This table covers 11 crystals of space group Amm2. For each of them it gives the shear modulus, longitudinal speed of sound and Debye temperature. The values come from PET-OMat-S calculations run in UPET.

| crystal | shear modulus (GPa) | longitudinal speed of sound (km/s) | elastic Debye temperature (K) |
|---|---|---|---|
| MgCdHg2Te3S | 13.49 | 3.03 | 156 |
| Mg7ZnTe2Se6 | 15.98 | 4.23 | 233 |
| Ga2In2AsP3 | 35.13 | 4.86 | 316 |
| V2Co4Si3Ge | 47.82 | 6.18 | 392 |
| Ta2Co4Si3Ge | 79.83 | 5.63 | 409 |
| TaW2MoP4 | 134.10 | 6.05 | 475 |
| Ni2BC | 59.32 | 6.40 | 481 |
| WGeO5 | 77.13 | 6.63 | 503 |
| FeCoNi6B4 | 99.05 | 6.86 | 567 |
| CoNi2B3 | 115.13 | 7.64 | 664 |
| VCr3B3C | 202.14 | 9.52 | 924 |

The table shows a tendency. A higher Debye temperature usually comes with a higher longitudinal speed of sound. Ta2Co4Si3Ge and V2Co4Si3Ge go against this tendency. Ta2Co4Si3Ge has the higher Debye temperature, 409 K against 392 K. Yet its longitudinal speed of sound is lower, 5.63 km/s against 6.18 km/s. No crystal in the table exceeds the longitudinal speed of sound of VCr3B3C, which is 9.52 km/s. None falls below that of MgCdHg2Te3S, which is 3.03 km/s. The mean longitudinal speed of sound is 7.61 km/s for the 4 crystals that contain boron. For the rest it is 5.23 km/s.

Limitation: the calculations say nothing about whether the crystals can be made. Some exist only on paper.